We calculated the defect formation energy and gap between filled and empty levels of 13 point defects in crystals that contain lutetium at the PBE level with VASP. The values are listed in the table below.

```
crystal        crystal structure                                      defect  defect formation energy (eV)  gap between filled and empty levels (eV)
LuScTa2O8                     C2  Ta vacancy (site 1 of 2), cell of 23 atoms                          16.3                                       0.0
Lu2Si2O7                    C2/m            O interstitial, cell of 34 atoms                           1.7                                       4.1
LuYO3                        R32   O vacancy (site 2 of 2), cell of 29 atoms                           6.6                                       1.4
Lu4NbAlO10                    Cc  O vacancy (site 4 of 10), cell of 31 atoms                           6.1                                       0.9
LuF3                       P-3c1                Lu vacancy, cell of 23 atoms                           2.4                                       0.0
LuAl3O6                       R3  Al vacancy (site 1 of 3), cell of 39 atoms                          10.4                                       0.3
LuGaIn2O6                     R3         In-on-Ga antisite, cell of 40 atoms                           0.6                                       2.0
Lu2TaNbSi4O16              P-4m2   O vacancy (site 1 of 4), cell of 23 atoms                           5.1                                       0.9
Lu2CdS4                   spinel            H interstitial, cell of 29 atoms                           1.6                                       0.0
Lu2TaNbO8                     P2   O vacancy (site 1 of 4), cell of 23 atoms                           5.7                                       1.0
KLuS2                       R-3m                 K vacancy, cell of 27 atoms                           3.0                                       0.0
RbLuSO                       R3m           Rb interstitial, cell of 29 atoms                           4.7                                       0.0
LuTaSi2O8                    I-4   O vacancy (site 1 of 2), cell of 23 atoms                           5.3                                       1.7
```

Averaged over the 3 crystals that contain silicon, the gap between filled and empty levels is 2.2 eV. For the other crystals the average is 0.6 eV. The data do not reveal any clear connection between the defect formation energy and the gap between filled and empty levels.

Only neutral defects were treated, with the pure elements taken as the source and sink of exchanged atoms.